Surface energy and maximum atomic spin moment results for films that contain cobalt

All values in this table were calculated with PBEsol, using VASP 6.6.1. It covers the surface energy and maximum atomic spin moment of 10 films that contain cobalt.

```
crystal         crystal structure   film  surface energy (J/m²)  max. spin moment of an atom (μB)
MnFe2Co(110)                 P4mm  3.9 Å                   2.89                               3.5
MnCo2WP2(100)              Pmn2_1  5.3 Å                   2.62                               3.1
Fe3CoNiPd(010)               Amm2  5.5 Å                   2.51                               3.0
FeCoNi(010)                  Imm2  8.8 Å                   2.77                               2.8
Fe3Co2(010)                  Fmmm  3.9 Å                   2.61                               2.6
TiCoO3(0001)                  R-3  4.6 Å                   0.76                               2.4
CoPt(11-20)                  R-3m  8.0 Å                   2.42                               2.0
CoCuAg2(110)                 P4mm  3.8 Å                   1.40                               1.8
ZnCo(11-20)               WC type  5.1 Å                   1.77                               1.6
TiCo(110)               CsCl type  6.2 Å                   2.04                               0.2
```

A higher surface energy mostly went together with a larger maximum atomic spin moment. Against the tendency, TiCo(110) shows a higher surface energy than TiCoO3(0001) (2.04 J/m² vs. 0.76 J/m²), while its maximum atomic spin moment is smaller (0.2 μB vs. 2.4 μB). Of the entries, 4 contain iron. Their mean surface energy was 2.69 J/m², against 1.83 J/m² for the others. The upper end of the surface energy range was 2.89 J/m², for MnFe2Co(110). The lower end was 0.76 J/m², for TiCoO3(0001).